Computed band gaps of crystals that contain antimony

We calculated the band gaps of 12 crystals that contain antimony with B1WC, using VASP, and collected the results in the table below. For the structures, we relied on a prior relaxation with r2SCAN. The mean atomic mass in the table comes straight from the formula, not from the calculations.

```
crystal                band gap (eV)  mean atomic mass (u)
SbNO (Cc)                        2.6                 50.59
Al2InSbP2 (Cm)                   1.8                 58.75
Al5GaSb6 (P-4m2)                 1.6                 77.93
MgSb2O6 (P-42_1m)                1.6                 40.42
Zn2Si2SbAs3 (C2)                 1.4                 66.68
ZnSiSbAs (I2_12_12_1)            1.1                 72.54
BaMg2Sb2 (I4/mmm)                1.1                 85.89
AlIn2SbP2 (P3m1)                 1.0                 73.39
In6SbAsP4 (C222)                 0.7                 84.12
In3SbP2 (I-4m2)                  0.6                 88.03
Ga2InSb3 (Imm2)                  0.4                103.26
In2BiSb (P-4m2)                  0.0                140.09
```

Of all the crystals listed, SbNO has the largest band gap at 2.6 eV, while In2BiSb has the smallest at 0.0 eV. The mean atomic mass and the band gap mostly move in opposite directions here. A crystal with a higher mean atomic mass usually has a smaller band gap. The trend does not hold for Al5GaSb6 and ZnSiSbAs. The mean atomic mass is 77.93 u for Al5GaSb6 and 72.54 u for ZnSiSbAs, while the band gap is 1.6 eV for Al5GaSb6, which is larger than the 1.1 eV of ZnSiSbAs. On average, the band gap is 0.8 eV for the 6 crystals that contain indium and 1.6 eV for all others.